## Crystals of two elements: minimum direct gap and density

This screening covers 9 crystals of two elements. For each crystal, the minimum direct gap and density were computed at the PBE+U level using Quantum ESPRESSO.

| crystal | minimum direct gap (eV) | density (g/cm³) |
|---|---|---|
| ZnO (rock salt) | 1.990 | 6.6 |
| ZnO (wurtzite) | 1.122 | 5.5 |
| ZnO (zinc blende) | 1.005 | 5.4 |
| CdSe (zinc blende) | 0.462 | 5.3 |
| ZnSe (zinc blende) | 1.213 | 5.1 |
| TiO2 (rutile) | 2.065 | 4.1 |
| TiO2 (I4_1/amd) | 2.673 | 3.8 |
| TiO2 (P3_121) | 3.630 | 2.2 |
| TiO2 (P6_222) | 3.629 | 2.2 |

The minimum direct gap of TiO2 (P3_121) is the largest in this set, at 3.630 eV. At the other end, CdSe has a minimum direct gap of 0.462 eV. Density and minimum direct gap tend to move in opposite directions. Where the density is higher, the minimum direct gap is usually smaller. An example against the trend is ZnO (rock salt). Its density of 6.6 g/cm³ exceeds the 5.3 g/cm³ of CdSe. Its minimum direct gap of 1.990 eV is nonetheless larger than that of CdSe, which is 0.462 eV. Averaged over the 4 crystals that contain titanium, the minimum direct gap is 2.999 eV. Averaged over the rest, it is 1.158 eV.